# Table of Debye temperature, mean nearest-neighbour distance and formation energy for crystals of three elements

The table contains 6 crystals of three elements. For each crystal it shows the Debye temperature, mean nearest-neighbour distance and formation energy, calculated with rSCAN in GPAW.

| crystal | structure | elastic Debye temperature (K) | mean nearest-neighbour distance (Å) | formation energy (eV/atom) |
|---|---|---|---|---|
| RbKTe | half-Heusler | 130.9 | 3.625 | −1.1681 |
| CsLiSe | P4/nmm | 186.1 | 2.996 | −1.3473 |
| TiPdGe | half-Heusler | 357.3 | 2.560 | −0.6708 |
| NaLiS | half-Heusler | 362.4 | 2.675 | −1.3216 |
| TiNiGe | half-Heusler | 505.7 | 2.430 | −0.7504 |
| Al4AsP3 | I-42m | 515.1 | 2.380 | −0.7403 |

In general, the mean nearest-neighbour distance is smaller where the Debye temperature is higher, although there are exceptions. The tendency does not hold for NaLiS and TiPdGe. For NaLiS, the Debye temperature is 362.4 K and the mean nearest-neighbour distance is 2.675 Å. For TiPdGe, they are 357.3 K and 2.560 Å. So NaLiS has the higher Debye temperature but the larger mean nearest-neighbour distance. Of all crystals in the table, Al4AsP3 has the highest Debye temperature and RbKTe the lowest.